**Volume per atom and band gap across a set of crystals that contain aluminium**

In VASP, with TPSS, the volume per atom and band gap were calculated for 11 crystals that contain aluminium, and the table reports the results.

```
crystal      structure  volume per atom (Å³)  band gap (eV)
YAlN2             R-3m                11.516           0.67
AlIn3B2N6         P31m                11.371           0.65
AlInSbAs          Pmm2                29.239           0.24
AlSb         rock salt                23.475           0.00
InAlN2            R-3m                10.616           1.74
Al4CuPt3            R3                14.377           0.00
Sc2AlGaN4          R3m                10.264           0.75
AlGa3O6             R3                 9.553           3.30
Al2In2SbAs3         Pm                27.661           0.47
Al4NiPt3            R3                14.096           0.00
TaAl3           I4/mmm                15.701           0.00
```

- In general, a larger volume per atom goes with a smaller band gap in this table.
- Compare Al2In2SbAs3 and Al4NiPt3. Although the volume per atom of Al2In2SbAs3 is larger (27.661 Å³ against 14.096 Å³), its band gap (0.47 eV) is larger than the 0.00 eV of Al4NiPt3.
- A further case runs counter to this pattern. Of the two, AlInSbAs has the larger volume per atom (29.239 Å³, against 14.377 Å³ for Al4CuPt3), and still its band gap is larger, with 0.24 eV compared with 0.00 eV.